# Electron affinity, ionisation energy and mean nearest-neighbour distance of single layers that contain selenium

Using VASP 6.6.1 with LAK, I calculated the electron affinity, ionisation energy and mean nearest-neighbour distance of 13 single layers that contain selenium, as listed below.

| crystal | electron affinity (eV) | ionisation energy (eV) | mean nearest-neighbour distance (Å) |
|---|---|---|---|
| HfSe2 | 4.8 | 6.09 | 2.6926 |
| WTeSe | 3.6 | 4.88 | 2.6194 |
| Pt2SnTe2Se2S2 | 4.3 | 5.85 | 2.5309 |
| AlSe | 3.3 | 5.33 | 2.4598 |
| MoTeSe | 3.9 | 5.13 | 2.6206 |
| WSe2 | 3.6 | 5.27 | 2.5542 |
| SnSe2 | 5.1 | 6.52 | 2.7412 |
| Zr2TiSe3S3 | 5.3 | 6.22 | 2.5372 |
| Pt2SnSe4S2 | 4.3 | 6.36 | 2.4892 |
| PtSeS | 4.5 | 6.29 | 2.4440 |
| PtSe2 | 4.3 | 6.02 | 2.5335 |
| InSe | 4.4 | 6.19 | 2.6869 |
| Bi2Se3 | 4.9 | 6.32 | 2.9438 |

There was a general tendency for a larger electron affinity to go with a higher ionisation energy. HfSe2 and Pt2SnSe4S2 did not fit this. The electron affinity of HfSe2 was larger (4.8 eV against 4.3 eV), but its ionisation energy was lower, 6.09 eV against 6.36 eV. Of all the crystals in the table, Zr2TiSe3S3 came out with the largest electron affinity, 5.3 eV, while AlSe came out with the smallest electron affinity, 3.3 eV.